The formation energy and volume per atom of crystals that contain vanadium, as calculated

The following table holds calculated values of the formation energy and volume per atom for 7 crystals that contain vanadium. The calculations were done with PBEsol in the unnamed code. The mean atomic mass is not a result of the calculations but follows directly from the formula.

| crystal | structure | formation energy (eV/atom) | volume per atom (Å³) | mean atomic mass (u) |
|---|---|---|---|---|
| V12Al3Sn | Fm-3 | −0.128 | 13.8 | 51 |
| VCo6Ge6 | P6/mmm | −0.272 | 12.3 | 65 |
| V5Si | Cmmm | −0.275 | 12.8 | 47 |
| TiTaV2Ge2 | P4mm | −0.540 | 14.8 | 79 |
| Hf2V4C5 | R-3m | −0.585 | 11.2 | 56 |
| Ta4VC5 | R-3m | −0.633 | 10.5 | 83 |
| V3WO8 | Cmmm | −2.356 | 10.1 | 39 |

A tendency can be seen for the volume per atom to be larger where the formation energy is higher. This does not hold for VCo6Ge6 and TiTaV2Ge2. The formation energy of VCo6Ge6 is higher (−0.272 eV/atom against −0.540 eV/atom), but its volume per atom is smaller, at 12.3 Å³ against 14.8 Å³. Of all crystals listed, V12Al3Sn has the highest formation energy, at −0.128 eV/atom, and V3WO8 the lowest, at −2.356 eV/atom.